Below you'll find refractive index and minimum direct gap for 10 crystals that contain oxygen. These are calculated values (PBE, run in Quantum ESPRESSO).

| crystal | structure | long-wavelength refractive index | minimum direct gap (eV) |
|---|---|---|---|
| TaAgO3 | cubic perovskite | 2.5 | 2.3 |
| SrTiO3 | R3m | 2.4 | 2.7 |
| CaZrO3 | cubic perovskite | 2.2 | 3.6 |
| Ag2CO3 | C2/c | 2.0 | 1.6 |
| LuAlO3 | R3c | 2.0 | 5.2 |
| Mg2ZnO3 | P-6m2 | 1.9 | 2.4 |
| BaO2 | I4/mmm | 1.9 | 2.3 |
| AgNO3 | R3m | 1.8 | 2.2 |
| TiO2 | Fd-3m | 1.8 | 3.3 |
| GeO2 | P3_121 | 1.8 | 3.3 |

In this set, knowing the refractive index doesn't tell you much about the minimum direct gap.